# Calculated ionisation energy, band gap and electron affinity of films that contain antimony

This section collects ionisation energy, band gap and electron affinity for 9 films that contain antimony. All values are my own HSE06@PBE results from GPAW. Structural relaxation was done separately, with PBEsol, before these runs.

```
crystal          crystal structure                     film  ionisation energy (eV)  band gap (eV)  electron affinity (eV)
LaSbO4(010)                   Pbcn                    6.5 Å                     6.6           4.39                     2.2
BiSbTe2Se(010)                  Cm                    4.2 Å                     5.2           1.79                     3.4
CaCd2Sb2(10-11)              P-3m1                   10.6 Å                     4.6           1.05                     3.5
GaAlSb2(100)                 P-4m2                   19.6 Å                     4.9           1.14                     3.8
Al2GaSb3(100)                 Imm2                    8.7 Å                     5.0           1.21                     3.8
In5Sb3As2(110)                   –  12 Å, As at the surface                     4.9           0.87                     4.0
ZnSnSb2(110)                     –   9 Å, Sb at the surface                     4.7           0.46                     4.3
Ir2SbAsS2(001)                P2_1                    5.9 Å                     5.4           0.98                     4.4
IrSbTe(100)                 Pca2_1                   16.0 Å                     5.2           0.71                     4.5
```

Of all entries, LaSbO4(010) shows the largest band gap (4.39 eV) and ZnSnSb2(110) the smallest (0.46 eV). Crystals with a larger electron affinity mostly have a smaller band gap. Al2GaSb3(100) and CaCd2Sb2(10-11) go against this: Al2GaSb3(100) has the larger electron affinity of the two (3.8 eV against 3.5 eV), yet its band gap is larger (1.21 eV against 1.05 eV).